For 8 crystals of space group Immm, the formation energy and volume per atom were calculated with HSE06 in the unnamed code and are given in the table. The mean atomic mass column follows directly from each formula.

```
crystal   formation energy (eV/atom)  volume per atom (Å³)  mean atomic mass (u)
Y2TaAs3O                       -1.43                 21.14                    86
Ba3SrO8                        -1.90                 15.95                    52
Sr2CuO3                        -2.06                 14.48                    48
Hf3WO8                         -3.03                 12.30                    71
Ti3VO8                         -3.03                 10.14                    27
Mg2NbO3                        -2.15                  9.87                    32
Mg2TaO3                        -2.00                  9.87                    46
Mg2VO3                         -2.70                  9.50                    25
```

Of all entries, Y2TaAs3O has the largest volume per atom, at 21.14 Å³, and Mg2VO3 the smallest, at 9.50 Å³. As a rule, a larger volume per atom goes with a higher mean atomic mass, though not in every case. Ti3VO8 and Mg2TaO3 do not fit. The volume per atom is larger for Ti3VO8 (10.14 Å³ against 9.87 Å³), while the mean atomic mass of Ti3VO8 is lower (27 u against 46 u). The mean volume per atom is 9.75 Å³ among the 3 crystals that contain magnesium and 14.80 Å³ among the rest.